I ran PBEsol calculations in VASP for 9 films that contain sulfur. The table gives their electron affinity, band gap and ionisation energy. The structures were not relaxed with the method used here. That step was done with PBE.

| crystal | crystal structure | film | electron affinity (eV) | band gap (eV) | ionisation energy (eV) |
|---|---|---|---|---|---|
| MgSnPb4S6(110) | P2/m | 3.6 Å | 3.6 | 0.234 | 3.9 |
| Sn2SeS(100) | Pmn2_1 | 4.1 Å | 4.1 | 0.837 | 4.9 |
| PbS(001) | rock salt | 9.0 Å | 3.6 | 0.942 | 4.6 |
| Cd3TeSeS(100) | Imm2 | 8.9 Å | 4.4 | 1.106 | 5.5 |
| Cd3Te2S(100) | I-4m2 | 6.8 Å | 4.2 | 1.150 | 5.3 |
| Ga4Se5S(010) | – | 12 Å, S at the surface | 4.3 | 1.226 | 5.5 |
| CdS(10-10) | P6_3mc | 3.6 Å | 4.0 | 1.803 | 5.8 |
| Li4SiGeS6(010) | Cm | 5.9 Å | 3.4 | 2.379 | 5.8 |
| ZnS(11-20) | R3m | 7.7 Å | 3.7 | 2.485 | 6.2 |

For band gap, ZnS(11-20) is at the top with 2.485 eV. MgSnPb4S6(110) is at the bottom with 0.234 eV. Crystals with a higher ionisation energy mostly have a larger band gap as well. It is a tendency, not a strict rule. Sn2SeS(100) is one case that doesn't fit. Its ionisation energy of 4.9 eV is higher than the 4.6 eV of PbS(001). Its band gap of 0.837 eV is smaller than the 0.942 eV of PbS(001).